### Densities of states near the Fermi level of crystals that contain rubidium

I ran PBE calculations in FLEUR MaX-R8.1 for 10 crystals that contain rubidium. The table gives their densities of states near the Fermi level. I took structures that had already been relaxed with PBEsol. Unlike the other columns, the mean atomic mass is fixed by the formula.

| crystal | structure | DOS within 0.2 eV of the Fermi level (states/eV per atom) | mean atomic mass (u) |
|---|---|---|---|
| RbBi | P4/mmm | 0.39 | 147.2 |
| RbAuTe2 | P6_3/mmc | 1.02 | 134.4 |
| RbNdTe2 | R-3m | 1.27 | 121.2 |
| RbBiO3 | cubic perovskite | 0.41 | 68.5 |
| RbSn2PCl6 | P4/mmm | 1.41 | 56.7 |
| Rb2Sn2O5 | P4/mmm | 0.08 | 54.3 |
| Rb2NbCl6 | Fm-3m | 0.89 | 52.9 |
| RbLaTi2S6 | P4/mmm | 0.20 | 51.2 |
| RbLi4La | P6/mmm | 0.87 | 42.0 |
| Rb2KVF6 | Fm-3m | 0.76 | 37.5 |

Sorting by mean atomic mass doesn't bring the density of states near the Fermi level into any clear order. For density of states near the Fermi level, RbSn2PCl6 is at the top with 1.41 states/eV per atom. Rb2Sn2O5 is at the bottom with 0.08 states/eV per atom.